### Results for density of states near the Fermi level, mean nearest-neighbour distance, maximum atomic spin moment and work function of films with (001) faces

The following table gives the calculated density of states near the Fermi level, mean nearest-neighbour distance, maximum atomic spin moment and work function of 7 films with (001) faces. The calculations were carried out with PBEsol in VASP.

| crystal | crystal structure | film | DOS within 0.2 eV of the Fermi level (states/eV per atom) | mean nearest-neighbour distance (Å) | max. spin moment of an atom (μB) | work function (eV) |
|---|---|---|---|---|---|---|
| NiPd(001) | – | 9 Å, Pd at the surface | 1.5 | 2.49 | 0.82 | 5.0 |
| CoIr(001) | C2/m | 12.9 Å | 1.5 | 2.50 | 1.48 | 5.2 |
| Co3NiPd(001) | – | 8 Å, Ni at the surface | 1.4 | 2.36 | 1.87 | 4.6 |
| Co(001) | fcc | 14.0 Å | 1.2 | 2.42 | 1.80 | 4.8 |
| Co2Si(001) | Pnma | 7.0 Å | 1.1 | 2.29 | 1.10 | 4.8 |
| CrFeSi2(001) | P2_1 | 13.5 Å | 0.8 | 2.28 | 1.72 | 4.7 |
| GdN(001) | rock salt | 4.9 Å | 0.0 | 2.24 | 6.80 | 2.4 |

- The values of the mean nearest-neighbour distance extend from 2.24 Å, obtained for GdN(001), up to 2.50 Å, obtained for CoIr(001).
- The mean nearest-neighbour distance tends to be larger where the density of states near the Fermi level is higher.
- The tendency does not hold for Co3NiPd(001) and Co(001). Here Co3NiPd(001) has the higher density of states near the Fermi level (1.4 states/eV per atom, against 1.2 states/eV per atom for Co(001)), but its mean nearest-neighbour distance, 2.36 Å, is smaller than the 2.42 Å found for Co(001).